# Values of volume per atom, density of states near the Fermi level and formation energy in a set of crystals of space group P-62m

We calculated the volume per atom, density of states near the Fermi level and formation energy of 10 crystals of space group P-62m with LAK, using VASP, and list them in the following table. Unlike the calculated columns, the mean atomic mass comes from the formula.

| crystal | volume per atom (Å³) | DOS within 0.2 eV of the Fermi level (states/eV per atom) | formation energy (eV/atom) | mean atomic mass (u) |
|---|---|---|---|---|
| Al2Ni | 13.3 | 0.36 | -0.40 | 38 |
| ScTi5 | 19.1 | 0.82 | 0.03 | 47 |
| Al2Pd | 15.3 | 0.32 | -0.50 | 53 |
| YAlNi | 18.7 | 0.72 | -0.54 | 58 |
| Al2Ir | 14.5 | 0.22 | -0.87 | 82 |
| HfAlNi | 15.9 | 0.35 | -0.63 | 88 |
| HfRhSi | 16.0 | 0.50 | -1.04 | 103 |
| HfRhGe | 16.9 | 0.55 | -0.87 | 118 |
| ScHf5 | 23.6 | 0.59 | -0.01 | 156 |
| ScTa5 | 20.1 | 0.98 | 0.26 | 158 |

Of all entries, ScHf5 has the largest volume per atom, at 23.6 Å³, and Al2Ni the smallest volume per atom, at 13.3 Å³. A higher density of states near the Fermi level mostly goes with a larger volume per atom, though not in every case. Exceptions exist. One is Al2Ni, whose density of states near the Fermi level of 0.36 states/eV per atom is higher than the 0.32 states/eV per atom of Al2Pd, while its volume per atom of 13.3 Å³ is smaller than the 15.3 Å³ of Al2Pd. A further departure occurs for ScTi5 and ScHf5: although ScTi5 has a higher density of states near the Fermi level (0.82 states/eV per atom versus 0.59 states/eV per atom), its volume per atom (19.1 Å³) is smaller than that of ScHf5 (23.6 Å³). The 3 crystals that contain scandium have a mean volume per atom of 20.9 Å³, the others one of 15.8 Å³.